Computed minimum direct gap and effective electron mass in crystals that contain arsenic

For this exercise I calculated the minimum direct gap and effective electron mass of 8 crystals that contain arsenic with TASK, running VASP, and collected the results in the table below. All calculations start from structures relaxed with another method, HSE06. I did not calculate the mean atomic mass. It comes directly from the chemical formula.

| crystal | minimum direct gap (eV) | electron mass (mₑ) | mean atomic mass (u) |
|---|---|---|---|
| YAsO3 (R3m) | 6.05 | 1.10 | 42 |
| InAsO3 (R3m) | 4.65 | 0.45 | 48 |
| ZnAlAsSe (R3m) | 2.89 | 0.19 | 62 |
| Al2CuAsSe2 (I-4m2) | 1.87 | 0.32 | 58 |
| Al2CuAsTe2 (I-4m2) | 1.67 | 0.31 | 75 |
| Na3AsSe4 (I-43m) | 1.57 | 0.56 | 57 |
| GaAs (wurtzite) | 1.51 | 0.08 | 72 |
| Ga2BAs2P (Imm2) | 1.18 | 0.29 | 55 |

The effective electron mass ranges from 0.08 mₑ for GaAs up to 1.10 mₑ for YAsO3. A larger effective electron mass tends to come with a lower mean atomic mass here, although the pattern is not strict. Compare Al2CuAsSe2 with Ga2BAs2P: with effective electron mass values of 0.32 mₑ and 0.29 mₑ, the effective electron mass of Al2CuAsSe2 is larger. Its mean atomic mass, however, is higher, at 58 u against 55 u.